The table covers 8 crystals that contain selenium. Their net spin moments per atom were obtained from calculations with revPBE in GPAW. Structure relaxation was done separately, with PBE+D3(BJ), before these calculations. The mean atomic mass is not a result of the calculations. It follows from the formula.

| crystal | structure | net moment per atom (μB) | mean atomic mass (u) |
|---|---|---|---|
| VSn2Se3S3 | P3m1 | 0.114 | 69.1 |
| VReSeS3 | P3m1 | 0.169 | 68.7 |
| VSnSeS3 | P2_1/m | 0.141 | 57.5 |
| VWSe2S2 | P-6m2 | 0.125 | 76.1 |
| VReSe4 | P-6m2 | 0.064 | 92.2 |
| VReSe2S2 | P-6m2 | 0.110 | 76.5 |
| V2Mo2SeS7 | Pm | 0.120 | 49.8 |
| TiReSe4 | P-6m2 | 0.000 | 91.7 |

Across the table, the mean atomic mass largely falls as the net spin moment per atom rises. VReSeS3 and V2Mo2SeS7 do not follow this: VReSeS3 has the larger net spin moment per atom (0.169 μB against 0.120 μB), but its mean atomic mass is higher (68.7 u against 49.8 u). In the table, TiReSe4 has the smallest net spin moment per atom, 0.000 μB, and VReSeS3 the largest, 0.169 μB.